The table lists band gap and effective electron mass for 10 crystals that contain aluminium, calculated with SCAN in VASP 6.6.1. These calculations use structures previously relaxed with PBEsol.

\begin{tabular}{lrr}
\hline
crystal & band gap (eV) & electron mass (mₑ) \\
\hline
LaAlO3 (R-3c) & 4.574 & 0.770 \\
AlGaS3 (Cm) & 1.665 & 0.564 \\
Al2CS (P3m1) & 2.006 & 0.387 \\
Al2Ga3As2P3 (R3m) & 1.489 & 0.355 \\
AlBAsN (R3m) & 0.550 & 0.352 \\
ZnAlInO4 (R3m) & 2.304 & 0.277 \\
CaAlPbBiO6 (F-43m) & 0.782 & 0.238 \\
AlGaSbP (Pmm2) & 0.461 & 0.159 \\
InAlSb2 (Pmn2\_1) & 0.630 & 0.132 \\
Al2In4SbP5 (Pm) & 0.601 & 0.117 \\
\hline
\end{tabular}

Crystals with a larger effective electron mass mostly have a larger band gap. The comparison between AlGaS3 and ZnAlInO4 breaks the pattern. The effective electron mass is 0.564 mₑ for AlGaS3 and 0.277 mₑ for ZnAlInO4, but the band gap of AlGaS3, 1.665 eV, is smaller than the 2.304 eV found for ZnAlInO4. The effective electron mass spans 0.117 mₑ (Al2In4SbP5) to 0.770 mₑ (LaAlO3). The 3 crystals that contain antimony have a mean effective electron mass of 0.136 mₑ. The others average 0.420 mₑ.